### Band gaps of crystals that contain scandium

The table lists the band gaps of 10 crystals that contain scandium, as calculated with HSEsol in VASP 6.6.1. The calculations were done on structures that had previously been relaxed with r2SCAN. Mean atomic masses are taken from the formulas and are not results of the calculations.

```
crystal,structure,band gap (eV),mean atomic mass (u)
Y3ScP4,Pm-3m,0.000,54
ScSb,P6_3/mmc,0.000,83
Sc2GeTe2Se2,I-4m2,0.690,82
Sc2AlGaS6,Cm,1.514,38
Y2Sc4AlGaN8,P1,1.520,35
YScAlN3,Pm,1.567,34
ScGe3H3S6,R3m,2.064,35
ScNbPb2O6,P4/mmm,2.399,65
YScV2O8,I-4,3.995,30
Y2ScAlO6,P-6m2,4.806,35
```

In general, the mean atomic mass is lower where the band gap is larger. An exception is found for ScNbPb2O6 and Y2Sc4AlGaN8: the band gap of ScNbPb2O6 is larger (2.399 eV against 1.520 eV), yet its mean atomic mass is higher (65 u against 35 u). The mean band gap is 3.733 eV for the 3 crystals that contain oxygen and 1.051 eV for all others.